## Results for crystals that contain oxygen: effective hole mass and minimum direct gap

The table lists effective hole mass and minimum direct gap for 6 crystals that contain oxygen, calculated with PBE+D3 in CP2K. Structures were relaxed beforehand with PBEsol. The mean atomic mass is not a calculated result but follows from the formula.

| crystal | hole mass (mₑ) | minimum direct gap (eV) | mean atomic mass (u) |
|---|---|---|---|
| Si3SnO8 (R3m) | 2.0 | 3.18 | 28 |
| Mg5Zn2O7 (C2/m) | 1.5 | 3.36 | 26 |
| Si3SnO8 (Immm) | 1.4 | 3.44 | 28 |
| SrCa3O4 (C2/m) | 0.8 | 3.75 | 34 |
| MgZn5O6 (P31m) | 0.6 | 1.15 | 37 |
| Zn3CdO4 (Cm) | 0.3 | 0.36 | 47 |

With 2.0 mₑ, Si3SnO8 (R3m) tops the table in effective hole mass. At the bottom is Zn3CdO4, with 0.3 mₑ. Broadly, a crystal with a larger effective hole mass has a lower mean atomic mass. One case against the tendency is Si3SnO8 (R3m) versus Mg5Zn2O7: effective hole mass 2.0 mₑ against 1.5 mₑ, but mean atomic mass 28 u against 26 u, so the mean atomic mass of Si3SnO8 (R3m) is higher. The 3 crystals that contain zinc have a mean effective hole mass of 0.8 mₑ, the others one of 1.4 mₑ.